**Calculated formation energy, mean nearest-neighbour distance and density of states near the Fermi level of crystals that contain silver**

Listed here are 8 crystals that contain silver together with their formation energy, mean nearest-neighbour distance and density of states near the Fermi level. The calculations used PBE as implemented in GPAW 26.7.0.

| crystal | formation energy (eV/atom) | mean nearest-neighbour distance (Å) | DOS within 0.2 eV of the Fermi level (states/eV per atom) |
|---|---|---|---|
| AlCu2Ag (R-3m) | -0.08 | 2.5619 | 0.280 |
| NiCu4Ag (Cm) | 0.08 | 2.5626 | 0.419 |
| Ni3Cu2AgSn2 (Pmm2) | -0.03 | 2.6492 | 0.585 |
| NiCuAgSn (Pmm2) | 0.03 | 2.6829 | 0.432 |
| TaAg (Cmmm) | 0.35 | 2.7617 | 0.688 |
| In2Cu3Ag3 (Pmm2) | 0.03 | 2.7921 | 0.336 |
| KAgBr3 (R3c) | -0.96 | 2.8594 | 0.330 |
| AgAu (CsCl type) | -0.02 | 2.8662 | 0.290 |

At the top of the range in mean nearest-neighbour distance stands AgAu with 2.8662 Å. At the bottom stands AlCu2Ag with 2.5619 Å. Sorting the table by density of states near the Fermi level leaves the mean nearest-neighbour distance without any clear pattern.